Table of substitution energy, change in volume per atom, density of states near the Fermi level and distance to the site's neighbours for tungsten-doped crystals

The table lists substitution energy, change in volume per atom, density of states near the Fermi level and distance to the site's neighbours for 15 tungsten-doped crystals. All values were calculated with r2SCAN+rVV10 in the unnamed code.

| crystal | crystal structure | defect | substitution energy (eV) | change in volume (%) | DOS within 0.4 eV of the Fermi level (states/eV per atom) | mean distance to neighbours (Å) |
|---|---|---|---|---|---|---|
| Co | fcc | W-doped, cell of 27 atoms | 1.425 | 1.635 | 0.78 | 2.5214 |
| Cr23C6 | Fm-3m | W-doped, cell of 29 atoms | 0.755 | 1.531 | 0.78 | 2.5778 |
| VMoN2 | P6_3/mmc | W-doped, cell of 32 atoms | 1.637 | 1.139 | 0.29 | 2.0812 |
| VRu | CsCl type | W-doped, cell of 32 atoms | 1.179 | 1.011 | 1.28 | 2.7246 |
| V3Co | Pm-3n | W-doped, cell of 32 atoms | 0.518 | 0.832 | 0.99 | 2.7024 |
| CrIr3 | Cu3Au type | W-doped, cell of 32 atoms | −0.442 | 0.743 | 0.67 | 2.6993 |
| TaMoS4 | P-6m2 | W-doped, cell of 24 atoms | 0.208 | 0.080 | 0.32 | 2.4170 |
| RuMo | WC type | W-doped, cell of 36 atoms | 0.070 | 0.077 | 0.88 | 2.7331 |
| NbMoN2 | P-6m2 | W-doped, cell of 36 atoms | 0.372 | 0.052 | 0.55 | 2.1384 |
| MoN | P6_3mc | W-doped, cell of 32 atoms | 0.438 | 0.041 | 0.36 | 2.1546 |
| Fe | bcc | W-doped, cell of 32 atoms | 0.496 | −0.016 | 0.72 | 2.5072 |
| Ti2MoSi2 | P4/mbm | W-doped, cell of 30 atoms | 0.260 | −0.095 | 0.44 | 2.5595 |
| Ta2GaC | P6_3/mmc | W-doped, cell of 32 atoms | 1.309 | −0.401 | 0.34 | 2.1428 |
| Ta3Au | Pm-3n | W-doped, cell of 32 atoms | 0.538 | −0.422 | 1.05 | 2.9977 |
| Ge2Sb2Te5 | P-3m1 | W-doped, cell of 36 atoms | 2.553 | −1.675 | 0.41 | 2.6748 |

The distance to the site's neighbours ranges from 2.0812 Å for W-doped VMoN2 to 2.9977 Å for W-doped Ta3Au. Most pairs of crystals follow one pattern. The one with the higher density of states near the Fermi level also has the larger distance to the site's neighbours.

Not every pair fits. For W-doped Fe the density of states near the Fermi level is 0.72 states/eV per atom, for W-doped Ge2Sb2Te5 it is 0.41 states/eV per atom, so W-doped Fe has the higher density of states near the Fermi level. Its distance to the site's neighbours, 2.5072 Å, is still smaller than that of W-doped Ge2Sb2Te5, 2.6748 Å. W-doped NbMoN2 and W-doped TaMoS4 likewise do not follow the tendency. With 0.55 states/eV per atom, the density of states near the Fermi level of W-doped NbMoN2 is higher than the 0.32 states/eV per atom of W-doped TaMoS4. Its distance to the site's neighbours of 2.1384 Å is nonetheless smaller than 2.4170 Å. The 3 crystals that contain nitrogen have a mean distance to the site's neighbours of 2.1247 Å. The rest average 2.6048 Å. The defects carry no charge. Atoms are exchanged with the pure elements in the energies given.